Computed substitution energy, change in volume per atom and distance to the site's neighbours across point defects in crystals that contain indium

Here we compare substitution energy, change in volume per atom and distance to the site's neighbours for 11 point defects in crystals that contain indium. The values come from calculations with MACE-MPA-0, run in MACE 0.3.16.

\begin{tabular}{lrrrrr}
\hline
crystal & crystal structure & defect & substitution energy (eV) & change in volume (\%) & mean distance to neighbours (Å) \\
\hline
LaIn5Ir & P4/mmm & Al-doped, cell of 28 atoms & 0.3 & -0.99 & 3.2918 \\
La2GaIn & P4/mmm & Zn-doped, cell of 32 atoms & 0.4 & -0.11 & 3.2823 \\
Ga2In4As5P & P3m1 & Sn-doped, cell of 36 atoms & 1.0 & 1.16 & 2.7602 \\
In2AsP & C222 & Si-doped, +1\% biaxial strain in the (110) plane, cell of 32 atoms & 1.2 & -0.27 & 2.5800 \\
ScInN2 & P4/mmm & Se-doped, cell of 32 atoms & 2.0 & 4.35 & 2.5321 \\
Ga4InCu3O8 & Pmm2 & Pb-doped, cell of 32 atoms & 3.9 & 5.45 & 2.2682 \\
YScInN3 & Imm2 & Ti-doped, cell of 30 atoms & 0.1 & -2.40 & 2.2196 \\
Ga2InN3 & P6\_3mc & Pb-doped, cell of 36 atoms & 1.9 & 1.08 & 2.2155 \\
Sc5InSbN5 & P3m1 & Zn-doped, cell of 36 atoms & 4.3 & 1.70 & 2.1340 \\
AlGa3In2N6 & P3m1 & O-doped, cell of 36 atoms & -2.3 & 0.62 & 2.0873 \\
In2CdO4 & spinel & Al-doped, cell of 28 atoms & -2.8 & -3.22 & 1.8743 \\
\hline
\end{tabular}

Distance to the site's neighbours and substitution energy do not follow each other in any clear way in this set.

Each defect is neutral. The energies count atoms as exchanged with the pure elements.